For 10 crystals that contain selenium, the bulk modulus, mean nearest-neighbour distance and Young's modulus given here come from LDA calculations run in CP2K 2026.2. The formula alone fixes the mean atomic mass, so this column is not a computed result.

| crystal | mean atomic mass (u) | bulk modulus (GPa) | mean nearest-neighbour distance (Å) | Young's modulus (GPa) |
|---|---|---|---|---|
| NiSe (zinc blende) | 68.83 | 115.44 | 2.25 | 37 |
| CdSiSe2 (P-6m2) | 74.61 | 55.26 | 2.50 | 39 |
| In2SeS (R3m) | 85.17 | 32.03 | 2.57 | 43 |
| InSbTe2Se (R3m) | 114.15 | 44.52 | 2.88 | 46 |
| InSe (C2/m) | 96.90 | 33.99 | 2.66 | 46 |
| Ga4TeSe2S (P3m1) | 74.56 | 32.46 | 2.44 | 48 |
| GaInSe3 (R32) | 84.29 | 72.97 | 2.60 | 54 |
| ZrSeS (P3m1) | 67.42 | 40.65 | 2.57 | 69 |
| Sb4TeSe5 (Cm) | 100.95 | 43.99 | 2.83 | 69 |
| GeSnSe2 (P4/mmm) | 87.32 | 63.37 | 2.86 | 104 |

Knowing the bulk modulus of a crystal here says little about its mean atomic mass. The 3 crystals that contain sulfur have a mean bulk modulus of 35.05 GPa, the others one of 61.36 GPa. Among these crystals, the highest bulk modulus belongs to NiSe and the lowest bulk modulus to In2SeS.